For 8 films that contain germanium we collect here the ionisation energy and minimum direct gap, obtained from calculations with LDA in VASP. Before these calculations, all structures were relaxed with PBEsol.

```
crystal          crystal structure    film  ionisation energy (eV)  minimum direct gap (eV)
GePbSeS(010)                Pmn2_1  11.5 Å                    3.86                     0.76
ZnGeN2(11-20)                  R3m   4.8 Å                    5.92                     0.83
Si3GeO8(010)                  Immm   9.0 Å                    8.07                     3.00
SiGeN2O(100)                  P2_1  19.2 Å                    7.09                     3.01
MgGeO3(100)                   Pnma  10.3 Å                    6.69                     2.12
GeO2(100)                   rutile   8.9 Å                    8.75                     2.10
GeSn2C(100)                 Pmn2_1   3.9 Å                    4.84                     0.92
GeSn4Te5(11-20)               R-3m   4.4 Å                    4.61                     0.52
```

In this set, no crystal exceeds SiGeN2O(100) in minimum direct gap (3.01 eV), and none falls below GeSn4Te5(11-20) (0.52 eV). On the whole, the minimum direct gap is larger in crystals whose ionisation energy is higher, although not in every case. Compare GeO2(100) with SiGeN2O(100). Although GeO2(100) has the higher ionisation energy (8.75 eV versus 7.09 eV), its minimum direct gap of 2.10 eV is smaller than that of SiGeN2O(100), which is 3.01 eV. If we separate out the 4 crystals that contain oxygen, their mean minimum direct gap comes to 2.56 eV, while the rest average 0.76 eV.